### Calculated shear modulus and elastic constant C11 of crystals that contain lithium

I ran MACE-MPA-0 calculations in MACE 0.3.16 for 12 crystals that contain lithium. The table gives the resulting shear modulus and elastic constant C11 for each of them.

| crystal | shear modulus (GPa) | C11 (GPa) |
|---|---|---|
| Li3In (Fm-3m) | 15.8 | 32.8 |
| LiIn (CsCl type) | 19.4 | 39.9 |
| LiMg2Zn (Heusler) | 23.4 | 47.4 |
| LiCdAgSiS4 (I-4) | 17.4 | 63.3 |
| LiInGe (half-Heusler) | 21.7 | 67.6 |
| Li3Ga2Ag3 (P-6m2) | 20.1 | 75.8 |
| Li2ZnSi3 (P3m1) | 28.4 | 104.8 |
| LiYCu4 (F-43m) | 30.9 | 107.0 |
| Li6MgO4 (P6_3mc) | 30.8 | 117.3 |
| BaLi2MgAs2O8 (P-3) | 48.0 | 153.4 |
| NaLiNbO2 (P3m1) | 31.9 | 186.1 |
| LiCuRu2O6 (R32) | 54.7 | 299.0 |

No crystal in the table has a shear modulus above that of LiCuRu2O6 (54.7 GPa) or below that of Li3In (15.8 GPa). A higher elastic constant C11 tends to come with a higher shear modulus here, although the pattern is not strict. There are exceptions, such as Li3Ga2Ag3 and LiMg2Zn: Li3Ga2Ag3 has the higher elastic constant C11 (75.8 GPa against 47.4 GPa), yet its shear modulus is lower (20.1 GPa against 23.4 GPa). A mean shear modulus of 41.4 GPa holds for the 4 crystals that contain oxygen, and one of 22.1 GPa for all others.